# Computed entropy at 298 K and density of states near the Fermi level for a set of crystals of space group P2_13

This table contains 6 crystals of space group P2_13. For each, the entropy at 298 K and density of states near the Fermi level were calculated with PBEsol in VASP.

| crystal | entropy at 298 K (J/(K·mol of atoms)) | DOS within 0.2 eV of the Fermi level (states/eV per atom) |
|---|---|---|
| TcSi | 23.5 | 0.71 |
| AlRu | 26.0 | 0.76 |
| ReSi | 26.7 | 0.65 |
| AlPd | 28.5 | 0.27 |
| GaPd | 35.8 | 0.27 |
| GaPt | 38.6 | 0.21 |

In the table, the entropy at 298 K of GaPt (38.6 J/(K·mol of atoms)) is the highest, and that of TcSi (23.5 J/(K·mol of atoms)) the lowest. Across the table, the density of states near the Fermi level mostly decreases as the entropy at 298 K increases. AlRu and TcSi depart from this tendency. The entropy at 298 K of AlRu is higher (26.0 J/(K·mol of atoms) against 23.5 J/(K·mol of atoms)), but its density of states near the Fermi level is higher (0.76 states/eV per atom against 0.71 states/eV per atom).